Data set: band gap and electron affinity of films that contain strontium

The data set covers 10 films that contain strontium. For each of them the band gap and electron affinity were calculated in SIESTA with PBEsol, and the results are listed in the table. The calculations start from crystal structures that had previously been relaxed with PBE.

```
crystal         crystal structure                     film  band gap (eV)  electron affinity (eV)
SrMg2N2(11-20)              P-3m1                    3.6 Å          0.703                    1.96
BaSrS2(001)                     –  12 Å, Ba at the surface          2.184                    1.17
SrS(001)                        –  12 Å, Sr at the surface          2.544                    1.61
SrHfO3(100)                I4/mcm                   11.6 Å          3.893                    1.87
SrCaTi2O6(100)              I-42m                    8.2 Å          2.377                    3.50
SrH2(111)                fluorite                   13.5 Å          1.205                    2.59
Sr2ZrTiO6(100)               I4/m                    5.7 Å          3.488                    1.57
Sr4Bi2O(100)               I4/mmm                   10.1 Å          0.393                    1.85
Sr2HfSnO6(100)               I4/m                   11.5 Å          2.572                    3.24
SrLaI4(001)                  C2/c                   12.4 Å          0.388                    2.30
```

The band gaps do not follow the electron affinities in any clear way across this set. The band gap is largest for SrHfO3(100), with 3.893 eV, and smallest for SrLaI4(001), with 0.388 eV.